### Calculated minimum direct gap, mean nearest-neighbour distance and density for crystals of space group P4/nmm that contain fluorine

The table covers 11 crystals of space group P4/nmm that contain fluorine. Its columns give the minimum direct gap, mean nearest-neighbour distance and density, computed with r2SCAN in the unnamed plane-wave code.

| crystal | minimum direct gap (eV) | mean nearest-neighbour distance (Å) | density (g/cm³) |
|---|---|---|---|
| CaCdPF | 1.64 | 2.526 | 4.6 |
| BaCdBiF | 0.49 | 2.852 | 7.4 |
| PbIF | 2.43 | 2.830 | 7.0 |
| PbClF | 3.90 | 2.719 | 7.1 |
| BaZnAsF | 0.59 | 2.607 | 5.7 |
| LaOF | 5.03 | 2.385 | 6.0 |
| SrCuTeF | 1.85 | 2.583 | 6.0 |
| BaCdPF | 1.45 | 2.675 | 5.5 |
| CaCdBiF | 0.74 | 2.711 | 6.9 |
| SrCdPF | 1.71 | 2.594 | 5.1 |
| CaZnBiF | 0.54 | 2.595 | 6.6 |

Here mean nearest-neighbour distance and density mostly rise together. A larger mean nearest-neighbour distance usually comes with a higher density. SrCdPF and LaOF break the pattern. With 2.594 Å against 2.385 Å, SrCdPF has the larger mean nearest-neighbour distance. Its density of 5.1 g/cm³ is lower than the 6.0 g/cm³ of LaOF. The mean nearest-neighbour distance ranges from 2.385 Å for LaOF to 2.852 Å for BaCdBiF. Down one group of the periodic table the mean nearest-neighbour distance climbs step by step: CaCdPF 2.526 Å, SrCdPF 2.594 Å, BaCdPF 2.675 Å.